We ran PBE calculations in Quantum ESPRESSO for 8 films that contain titanium, and the table gives their density of states near the Fermi level and work function.

```
crystal	crystal structure	film	DOS within 0.2 eV of the Fermi level (states/eV per atom)	work function (eV)
TiIrO4(010)	Cmmm	13.0 Å	0.50	5.937
TiAl3Ni(001)	–	10 Å, Ni at the surface	0.83	4.597
Ti3Al10Ru2(100)	–	11 Å, Ru at the surface	0.73	4.339
Ti2AlGa(110)	Pmmm	6.9 Å	1.18	4.291
TiAl2(010)	Cmmm	18.2 Å	0.47	4.253
ZrTiC2(110)	P4/mmm	9.1 Å	0.17	3.990
TiNb3N4(100)	Imm2	4.4 Å	0.78	3.793
Ti2SiGe(100)	C2/m	6.6 Å	0.68	3.634
```

Knowing the density of states near the Fermi level of a crystal in this table tells little about its work function.